Here we look at 8 point defects in crystals that contain carbon. For each of them the table gives the distance to the site's neighbours, maximum gap near the Fermi level and change in volume per atom, calculated with PBEsol in VASP.

```
crystal  crystal structure                                            defect  mean distance to neighbours (Å)  max. gap near the Fermi level (eV)  change in volume (%)
C                  diamond                        Ga-doped, cell of 54 atoms                           1.7899                               2.965                  3.53
Si7SnC8                 Cm                        In-doped, cell of 32 atoms                           2.1407                               1.745                  2.85
Si3C5                P-43m                        Ge-doped, cell of 64 atoms                           1.9204                               0.623                  2.51
Mg2C          antifluorite                        Ag-doped, cell of 24 atoms                           2.4456                               1.021                  0.69
Al2CO                P-6m2                         N-doped, cell of 32 atoms                           2.0301                               1.670                  0.24
ZrSiC2              P6_3mc  12.5% Sc, +1% biaxial strain in the (0001) plane                           2.1669                               0.908                 -0.06
Si4SnC5              I-4m2                         N-doped, cell of 50 atoms                           1.9323                               0.969                 -0.50
TiC            zinc blende                                             25% N                           1.9865                               0.314                 -2.58
```

The change in volume per atom of Ga-doped C, 3.53 %, is the largest in the table, while that of TiC with 25% N, -2.58 %, is the smallest. Crystals with a larger change in volume per atom tend to have a larger maximum gap near the Fermi level as well. Ge-doped Si3C5 and N-doped Al2CO are one example that goes against this tendency. Ge-doped Si3C5 has the larger change in volume per atom (2.51 % against 0.24 %), but its maximum gap near the Fermi level is smaller: 0.623 eV against 1.670 eV.